We report the calculated electron affinity and minimum direct gap of 11 films that contain strontium. All values come from PBEsol runs in VASP.

| crystal | crystal structure | film | electron affinity (eV) | minimum direct gap (eV) |
|---|---|---|---|---|
| Ra4Ba6Sr5S15(100) | – | 11 Å, Ra at the surface | 1.90 | 1.7 |
| SrCaSi(001) | Pnma | 18.0 Å | 2.21 | 0.3 |
| KSr2AsI2(11-20) | P-6m2 | 4.5 Å | 2.32 | 1.3 |
| SrCaS2(110) | – | 8 Å, Ca at the surface | 2.43 | 2.4 |
| Sr2ZnAsP(100) | Cmc2_1 | 4.2 Å | 2.48 | 0.4 |
| SrCdF4(11-20) | R-3m | 7.9 Å | 2.64 | 4.3 |
| Sr2Zn2SbAsF2(100) | – | 8 Å, Sb at the surface | 2.74 | 0.5 |
| SrCuSb(11-20) | P6_3/mmc | 4.5 Å | 2.79 | 1.1 |
| Sr2HfTiO6(100) | I4/m | 11.2 Å | 3.21 | 3.0 |
| SrAl2Si2(11-20) | P-3m1 | 8.4 Å | 3.29 | 0.8 |
| Sr2ScVO6(100) | I4/m | 5.5 Å | 3.60 | 2.1 |

Among these crystals, the electron affinity of Sr2ScVO6(100) is largest, at 3.60 eV. That of Ra4Ba6Sr5S15(100) is smallest, at 1.90 eV. No consistent trend connects the minimum direct gap with the electron affinity here.